Using VASP and PBEsol, we calculated the change in volume per atom and distance to the site's neighbours for 13 point defects in crystals that contain tellurium, and the table shows the results.

```
crystal       crystal structure                                           defect  change in volume (%)  mean distance to neighbours (Å)
Te                       P4/mmm                                         12.5% Se                -4.097                             3.06
Mg3Te2S                    P3m1                       As-doped, cell of 24 atoms                -2.082                             2.58
HgCdTe2                   P-4m2                       Li-doped, cell of 32 atoms                -1.433                             2.70
Ag2Te                    P2_1/c                       Sb-doped, cell of 24 atoms                -0.827                             2.87
HgTe                   wurtzite                       Sb-doped, cell of 36 atoms                -0.383                             2.72
CdTe                        R3m  6.25% Cl, +1% biaxial strain in the (111) plane                -0.101                             2.85
Sn3TeSe2                  P-3m1                       Cl-doped, cell of 24 atoms                 0.036                             3.11
AlCuTe2                    P3m1                                         12.5% Cl                 0.147                             2.90
PdTe2                      Pa-3                       Bi-doped, cell of 24 atoms                 0.465                             2.84
Hg4Te3Se                  P-43m                       Sb-doped, cell of 32 atoms                 0.521                             2.72
TeSe                         C2                                         5.56% Bi                 0.604                             2.79
Cd3Hg3Te4Se2               P3m1                       In-doped, cell of 36 atoms                 0.806                             2.78
TeSe5                        P1                                           20% Br                 6.175                             2.94
```

Whatever the distance to the site's neighbours, the change in volume per atom seems to go its own way in this table. Of all the crystals here, Cl-doped Sn3TeSe2 has the largest distance to the site's neighbours (3.11 Å) and As-doped Mg3Te2S the smallest (2.58 Å). On average, the distance to the site's neighbours is 2.73 Å for the 4 crystals that contain mercury and 2.88 Å for the others.